Electron affinity, ionisation energy and band gap of films with (11-20) faces

The 10 films with (11-20) faces in the table below were treated with SCAN in VASP 6.6.1, and their calculated electron affinity, ionisation energy and band gap are listed. All calculations were carried out on structures relaxed beforehand with LDA.

| crystal | crystal structure | film | electron affinity (eV) | ionisation energy (eV) | band gap (eV) |
|---|---|---|---|---|---|
| ScAlN2(11-20) | P-6m2 | 7.0 Å | 2.052 | 3.5 | 1.4 |
| CaBe2As2(11-20) | P-3m1 | 11.4 Å | 2.742 | 4.1 | 1.3 |
| SnPbTe2(11-20) | R-3m | 8.9 Å | 3.894 | 4.6 | 0.7 |
| B2PN(11-20) | R3m | 8.6 Å | 4.492 | 4.9 | 0.5 |
| Cs2ICl(11-20) | R-3m | 10.0 Å | 0.913 | 5.3 | 4.4 |
| K2ICl(11-20) | R-3m | 11.4 Å | 1.122 | 5.6 | 4.4 |
| Zn5TeSe4(11-20) | R3m | 4.0 Å | 2.990 | 5.8 | 2.9 |
| CdHgSeS(11-20) | P3m1 | 8.4 Å | 4.352 | 5.9 | 1.5 |
| Mg4Se3S(11-20) | R3m | 10.3 Å | 2.976 | 6.5 | 3.5 |
| ScInO3(11-20) | R3c | 8.0 Å | 3.884 | 6.7 | 2.8 |

A larger band gap is, on the whole, accompanied by a smaller electron affinity. This tendency is not without exceptions. Zn5TeSe4(11-20) has a larger band gap than ScAlN2(11-20) (2.9 eV against 1.4 eV), yet its electron affinity is larger (2.990 eV against 2.052 eV). Values of the electron affinity range from 0.913 eV for Cs2ICl(11-20) to 4.492 eV for B2PN(11-20).